### Table of net spin moment per atom and band gap for crystals with the rutile structure

The table below lists the net spin moment per atom and band gap of 6 crystals with the rutile structure, which I calculated with PBEsol in the unnamed code.

```
crystal	net moment per atom (μB)	band gap (eV)
MoO2	0.6	0.0
VO2	0.3	0.0
VSe2	0.1	0.0
FeF2	0.0	0.2
NiF2	0.0	1.1
MnF2	0.0	2.0
```

Of the crystals in the table, 3 contain fluorine. Their mean band gap is 1.1 eV, while that of the others is 0.0 eV. Looking at the band gaps and net spin moments per atom together, a larger band gap is mostly accompanied by a smaller net spin moment per atom. Band gaps calculated with PBEsol are usually smaller than measured ones.